### Calculated density, mean nearest-neighbour distance and formation energy of crystals that contain phosphorus

The 9 crystals that contain phosphorus in the table were treated with PET-OMat-S in UPET, and their density, mean nearest-neighbour distance and formation energy are given as calculated. The mean atomic mass requires no calculation, since the formula alone fixes it.

| crystal | structure | density (g/cm³) | mean nearest-neighbour distance (Å) | mean atomic mass (u) | formation energy (eV/atom) |
|---|---|---|---|---|---|
| Zn3Cd3P4 | P-43m | 5.1 | 2.573 | 65.73 | 0.07 |
| Al2In4Sb3P3 | Cm | 4.6 | 2.594 | 80.95 | -0.18 |
| Ga7Sb2As2P3 | R3m | 4.8 | 2.463 | 69.60 | -0.26 |
| Ga4As3P | Amm2 | 4.8 | 2.441 | 66.83 | -0.35 |
| Ga2B2PN3 | P3m1 | 4.7 | 1.725 | 29.26 | -0.37 |
| Al2Ga4As5P | Cm | 4.4 | 2.454 | 61.54 | -0.40 |
| Al2Ga2PN3 | Cm | 4.1 | 1.996 | 33.30 | -0.64 |
| CaBe2P2 | P-3m1 | 2.5 | 2.363 | 24.01 | -0.75 |
| BaFe2P2 | I4/mmm | 5.7 | 2.432 | 62.19 | -0.83 |

At the top of the formation energy scale stands Zn3Cd3P4 with 0.07 eV/atom, at the bottom BaFe2P2 with -0.83 eV/atom. Crystals with a higher formation energy tend to have a larger mean nearest-neighbour distance as well. The trend does not hold for Ga2B2PN3 relative to BaFe2P2. The formation energy is higher for Ga2B2PN3 (-0.37 eV/atom) than for BaFe2P2 (-0.83 eV/atom), while the mean nearest-neighbour distance is smaller for Ga2B2PN3 (1.725 Å) than for BaFe2P2 (2.432 Å).